Calculated outward shift of the neighbours, density of states near the Fermi level, maximum shift of a host atom and defect formation energy for point defects in crystals that contain nitrogen

For 10 point defects in crystals that contain nitrogen, the outward shift of the neighbours, density of states near the Fermi level, maximum shift of a host atom and defect formation energy were calculated at the PBEsol level in the unnamed code. The results are tabulated below.

```
crystal,crystal structure,defect,mean outward shift of neighbours (Å),DOS within 0.4 eV of the Fermi level (states/eV per atom),max. shift of a host atom (Å),defect formation energy (eV)
ZrTi4N5,I4/m,"Ti vacancy, cell of 29 atoms",0.089,0.332,0.122,3.29
W3Mo2N5,Cm,"W vacancy (site 3 of 3), cell of 29 atoms",0.060,0.444,0.127,-1.70
W2MoN3,P-6m2,"W vacancy, +2% biaxial strain in the (0001) plane, cell of 23 atoms",0.058,0.461,0.115,-1.16
TiMoN2,C2/m,"Mo vacancy (site 3 of 3), cell of 31 atoms",0.047,0.429,0.160,2.47
Zr3HfNb2N6,P-6m2,"N vacancy (site 1 of 3), cell of 47 atoms",0.026,0.345,0.058,3.54
Zr3CN,R-3,"C-on-N antisite, cell of 30 atoms",0.019,0.608,0.030,2.22
ZrTiN2,P4/mmm,"Zr vacancy, cell of 31 atoms",0.004,0.388,0.112,4.15
RuMo2N3,Cmc2_1,"N vacancy (next to 5 Mo and 1 Ru), cell of 35 atoms",-0.011,0.528,0.098,1.50
Y8C3N,R-3m,"N-on-C antisite, cell of 24 atoms",-0.016,0.816,0.018,-2.60
Zr3WMo2N6,R3,"Mo-on-Zr antisite (site 2 of 3), cell of 36 atoms",-0.040,0.307,0.057,2.08
```

As a rule, where the maximum shift of a host atom was larger, the outward shift of the neighbours was larger too. The Mo vacancy in TiMoN2 and the Ti vacancy in ZrTi4N5 went against this trend. The Mo vacancy in TiMoN2 had the larger maximum shift of a host atom of the two (0.160 Å against 0.122 Å), yet its outward shift of the neighbours was smaller: 0.047 Å against 0.089 Å. The upper end of the outward shift of the neighbours range was 0.089 Å, for the Ti vacancy in ZrTi4N5. The lower end was −0.040 Å, for the Mo-on-Zr antisite in Zr3WMo2N6. Similar maximum shift of a host atom did not mean similar outward shift of the neighbours here: the N vacancy in Zr3HfNb2N6 and the Mo-on-Zr antisite in Zr3WMo2N6 had 0.058 Å and 0.057 Å, but 0.026 Å and −0.040 Å.

The defects were treated as neutral. Energies were referenced to exchange of atoms with the pure elements.